The table lists the distance to the site's neighbours and change in volume per atom of 17 point defects in crystals that contain silicon, calculated with r2SCAN in the unnamed plane-wave code.

| crystal | crystal structure | defect | mean distance to neighbours (Å) | change in volume (%) |
|---|---|---|---|---|
| Mg2Si | antifluorite | Sb-doped, cell of 48 atoms | 2.91 | 1.1 |
| Ta5Si3 | I4/mcm | In-doped, cell of 32 atoms | 2.86 | 1.7 |
| Sc5Si3 | P6_3/mcm | Zr-doped, cell of 48 atoms | 2.85 | 0.0 |
| NiSi2 | fluorite | Pb-doped, cell of 48 atoms | 2.71 | 5.4 |
| TiSi2 | P6_222 | Nb-doped, cell of 27 atoms | 2.69 | 0.5 |
| ThOsSi3 | I4mm | 6.67% Ge | 2.65 | 0.6 |
| WSi2 | I4/mmm | Zn-doped, cell of 48 atoms | 2.63 | 0.2 |
| Si5Ge6Pb | P3m1 | As-doped, cell of 36 atoms | 2.60 | 0.3 |
| Ti3PtSi4 | Pm | Mo-doped, cell of 32 atoms | 2.60 | −0.4 |
| UOs2Si2 | I4/mmm | Sb-doped, cell of 40 atoms | 2.57 | 1.6 |
| ThLaPt4Si4 | Cmmm | Al-doped, cell of 30 atoms | 2.56 | 1.4 |
| Si4Ge5Sn | R3m | Al-doped, cell of 40 atoms | 2.45 | 0.3 |
| CoSi2 | fluorite | Nb-doped, cell of 24 atoms | 2.35 | 3.0 |
| Si2Ge3C | P3m1 | Ga-doped, cell of 54 atoms | 2.33 | 0.0 |
| Si | diamond | Ir-doped, cell of 54 atoms | 2.32 | −0.2 |
| HfSiC2 | P-4m2 | B-doped, cell of 32 atoms | 2.15 | 0.9 |
| SiO2 | C2/c | Yb-doped, cell of 36 atoms | 2.02 | 7.4 |

The change in volume per atom is largest for Yb-doped SiO2, at 7.4 %, and smallest for Mo-doped Ti3PtSi4, at −0.4 %. The values show no systematic dependence of the change in volume per atom on the distance to the site's neighbours. Nb-doped CoSi2 and Ir-doped Si differ little in distance to the site's neighbours, 2.35 Å compared with 2.32 Å, but considerably in change in volume per atom, 3.0 % compared with −0.2 %.